Computed values for crystals that contain carbon: volume per atom and transverse speed of sound

For 9 crystals that contain carbon, we collect here the volume per atom and transverse speed of sound as calculated with PBEsol using GPAW.

| crystal | volume per atom (Å³) | transverse speed of sound (km/s) |
|---|---|---|
| MoSiC2 (P6_3mc) | 11.492 | 4.4 |
| WMoC (P3m1) | 12.290 | 3.5 |
| CO2 (P4_12_12) | 7.524 | 6.6 |
| W4C3 (Cmmm) | 11.088 | 3.6 |
| TaC (zinc blende) | 13.765 | 2.6 |
| TaWC2 (P4/mmm) | 10.606 | 3.8 |
| HfNbC2 (P4/nmm) | 11.606 | 4.5 |
| BiCN2F (Cmcm) | 12.528 | 2.4 |
| Ti3GaC2 (P6_3/mmc) | 12.254 | 5.0 |

At one end of the range sits CO2, with a transverse speed of sound of 6.6 km/s. At the other end is BiCN2F, with 2.4 km/s. Broadly, crystals with a higher transverse speed of sound tend to have a smaller volume per atom. Still, there are departures from the trend, such as Ti3GaC2 and W4C3. Here Ti3GaC2 has the higher transverse speed of sound, at 5.0 km/s against 3.6 km/s, while its volume per atom is larger, at 12.254 Å³ against 11.088 Å³.